Crystals that contain zinc: calculated Poisson's ratio, Debye temperature and longitudinal speed of sound

This table gives Poisson's ratio, Debye temperature and longitudinal speed of sound for 10 crystals that contain zinc. The values are not measured. They were calculated with SevenNet-l3i5, using SevenNet.

```
crystal          structure  Poisson's ratio  elastic Debye temperature (K)  longitudinal speed of sound (km/s)
Zn4CdSnO6               Cm             0.40                         261.26                                 4.6
ZnSiO3                C2/m             0.34                         556.02                                 7.2
SrZnPt                Ima2             0.37                         166.88                                 3.1
Zn2Hg2Te3S            Pmm2             0.33                         165.61                                 3.1
ZnCd4HgTe3Se3           Cm             0.35                         154.64                                 3.1
NbZn2          cubic Laves             0.33                         354.27                                 5.2
ZnSnAs2              P-4m2             0.33                         214.48                                 3.8
RbZn2BO3F2             R32             0.26                         276.61                                 3.8
Zn4Si3GeAs8             C2             0.34                         249.73                                 4.3
VZn3            Cu3Au type             0.35                         340.91                                 5.1
```

The table shows a tendency for the Debye temperature to increase with the longitudinal speed of sound. Some crystals do not fit this tendency. Zn4Si3GeAs8 and RbZn2BO3F2 do not follow this tendency. Zn4Si3GeAs8 has the higher longitudinal speed of sound (4.3 km/s against 3.8 km/s), but its Debye temperature is lower (249.73 K against 276.61 K). For the 3 crystals that contain oxygen, the mean longitudinal speed of sound is 5.2 km/s, compared with 4.0 km/s for the others.